# Computed densities of states near the Fermi level of crystals that contain molybdenum

Below are 6 crystals that contain molybdenum. Their densities of states near the Fermi level come from BLYP calculations carried out in VASP. The geometries come from an earlier relaxation with r2SCAN. The formula alone fixes the mean atomic mass, so this column is not a calculated result.

```
crystal  structure  mean atomic mass (u)  DOS within 0.2 eV of the Fermi level (states/eV per atom)
W2MoSi6       Fmmm                 70.24                                                      0.076
W3Mo          Cmcm                161.87                                                      0.479
TiMoSiC        R3m                 45.98                                                      0.789
Nb3Mo         Cmcm                 93.67                                                      1.009
Ta3Mo         Cmcm                159.70                                                      1.067
V3Mo          Cmcm                 62.19                                                      1.373
```

Sorting the crystals by mean atomic mass gives no clear pattern in their density of states near the Fermi level. With mean atomic masses of 161.87 u and 159.70 u, W3Mo and Ta3Mo are almost equal in this respect. Their densities of states near the Fermi level, 0.479 states/eV per atom and 1.067 states/eV per atom, are not.